We calculated the volume per atom and band gap of 18 crystals that contain oxygen with PBEsol in SIESTA, and the results are listed below. Keep in mind that these calculations say nothing about whether every crystal here can be made, and some are known only on paper.

```
crystal	volume per atom (Å³)	band gap (eV)
CrMoO6 (P4/mmm)	12.71	0.000
HfSnO4 (I4_1/a)	11.33	2.759
ZnCdWO4 (Pmc2_1)	11.48	0.000
Al2SiGeO7 (Cm)	10.58	3.386
YBiSbBrO4 (I4/mmm)	16.69	0.765
Ba2LaNbO6 (P4/mmm)	16.39	0.000
TaNbW2O8 (Cmm2)	11.39	0.000
NaSrTa2O6 (Cmmm)	12.53	0.000
HfSi3O8 (P3m1)	20.02	4.917
WMoO5 (I4mm)	17.63	0.000
KWO3 (cubic perovskite)	12.06	0.000
ZnCdGeO4 (Pmc2_1)	10.72	0.965
SrRuSO2 (P4/mmm)	15.04	0.000
Mg2TiO4 (spinel)	10.63	4.530
HfSi2O6 (C222)	16.91	4.999
GaIn3O6 (Cm)	12.66	0.844
Zr2Pb3O7 (I4/mmm)	15.04	2.018
Zn3AlInO6 (R3m)	11.53	1.467
```

Looking down the volume per atom column, the largest value belongs to HfSi3O8 (20.02 Å³) and the smallest to Al2SiGeO7 (10.58 Å³). Sorting by volume per atom leaves the band gap scattered without a clear pattern. If we split the table, the 3 crystals that contain hafnium come to a mean volume per atom of 16.09 Å³, against 13.14 Å³ for all others.